Films that contain nickel: density of states near the Fermi level and work function

Below you will find 12 films that contain nickel with their density of states near the Fermi level and work function, all of them computed with r2SCAN in VASP. The structures used here come from an earlier relaxation with PBE, not with the method used for these values.

| crystal | crystal structure | film | DOS within 0.2 eV of the Fermi level (states/eV per atom) | work function (eV) |
|---|---|---|---|---|
| Zr2Ni(101) | I4/mcm | 6.1 Å | 1.11 | 3.566 |
| ZrNi(001) | Cmcm | 10.2 Å | 0.80 | 3.892 |
| ScNi2Si2(100) | I4/mmm | 3.8 Å | 0.67 | 4.574 |
| YNi2Si2(100) | I4/mmm | 7.9 Å | 0.63 | 4.252 |
| Ni3Sn4(110) | C2/m | 11.6 Å | 0.60 | 4.515 |
| NiPtSi2(010) | Pmn2_1 | 5.4 Å | 0.59 | 5.151 |
| NiGe(100) | Pnma | 8.1 Å | 0.55 | 4.751 |
| Ni3S2(10-11) | R32 | 12.2 Å | 0.52 | 4.681 |
| AlNiAg(110) | I4mm | 10.6 Å | 0.51 | 4.714 |
| NiTe2(11-20) | CdI2 type | 9.7 Å | 0.50 | 4.757 |
| NiSb2(010) | Pnnm | 15.9 Å | 0.46 | 4.576 |
| NiIrSi2(100) | Pmn2_1 | 5.2 Å | 0.41 | 4.877 |

There is a general tendency for the density of states near the Fermi level to fall as the work function rises, though not in every case. NiPtSi2(010) and NiSb2(010) go against this. The work function of NiPtSi2(010) is larger (5.151 eV against 4.576 eV), but its density of states near the Fermi level is higher than that of NiSb2(010) (0.59 states/eV per atom against 0.46 states/eV per atom). The density of states near the Fermi level ranges from 0.41 states/eV per atom for NiIrSi2(100) to 1.11 states/eV per atom for Zr2Ni(101).